Computed transverse speed of sound, Young's modulus and minimum direct gap for crystals that contain selenium

The table lists the transverse speed of sound, Young's modulus and minimum direct gap of 7 crystals that contain selenium, calculated with optB88-vdW in SIESTA.

```json
[
  {"crystal": "Mg4Se3S", "structure": "Pm-3m", "transverse speed of sound (km/s)": 3.5, "Young's modulus (GPa)": 111.10, "minimum direct gap (eV)": 2.1},
  {"crystal": "Ge2SeS", "structure": "R-3m", "transverse speed of sound (km/s)": 3.0, "Young's modulus (GPa)": 102.99, "minimum direct gap (eV)": 0.2},
  {"crystal": "Mg3Se2S", "structure": "I-4m2", "transverse speed of sound (km/s)": 2.5, "Young's modulus (GPa)": 47.99, "minimum direct gap (eV)": 2.8},
  {"crystal": "Mg5TeSe2S2", "structure": "I-4m2", "transverse speed of sound (km/s)": 2.3, "Young's modulus (GPa)": 41.74, "minimum direct gap (eV)": 2.2},
  {"crystal": "ZnSe", "structure": "R3m", "transverse speed of sound (km/s)": 2.2, "Young's modulus (GPa)": 68.26, "minimum direct gap (eV)": 1.3},
  {"crystal": "Pb4Se3S", "structure": "Pm-3m", "transverse speed of sound (km/s)": 1.9, "Young's modulus (GPa)": 71.45, "minimum direct gap (eV)": 0.5},
  {"crystal": "CdSe", "structure": "zinc blende", "transverse speed of sound (km/s)": 1.6, "Young's modulus (GPa)": 38.29, "minimum direct gap (eV)": 0.5}
]
```

The highest Young's modulus in the table belongs to Mg4Se3S (111.10 GPa), the lowest Young's modulus to CdSe (38.29 GPa). Crystals with a higher Young's modulus tend to have a higher transverse speed of sound as well. Pb4Se3S runs against this trend: its Young's modulus is higher than that of Mg3Se2S (71.45 GPa against 47.99 GPa), yet its transverse speed of sound is lower (1.9 km/s against 2.5 km/s).